Here are the work function and density of states near the Fermi level of 7 films with (110) faces that contain phosphorus, as obtained from PBE calculations with Quantum ESPRESSO 7.5.

| crystal | film | work function (eV) | DOS within 0.2 eV of the Fermi level (states/eV per atom) |
|---|---|---|---|
| Sc3PSe2(110) | 12 Å, P at the surface | 3.7 | 0.6 |
| MnSb3P(110) | 8 Å, P at the surface | 4.8 | 0.5 |
| LiGaAgPTe(110) | 10 Å, Ag at the surface | 4.7 | 0.3 |
| LiGaCuPTe(110) | 10 Å, Cu at the surface | 4.9 | 0.3 |
| Li2GaPTe(110) | 10 Å, Li at the surface | 4.6 | 0.2 |
| B3SbP2(110) | 10 Å, Sb at the surface | 4.0 | 0.2 |
| B7Sb2P5(110) | 11 Å, Sb at the surface | 4.0 | 0.2 |

LiGaCuPTe(110) has the largest work function in the table at 4.9 eV, and Sc3PSe2(110) the smallest work function at 3.7 eV. I could not find a consistent link between the density of states near the Fermi level and the work function in these data. For the 3 crystals that contain tellurium, the mean work function comes to 4.7 eV, compared with 4.1 eV for all other entries.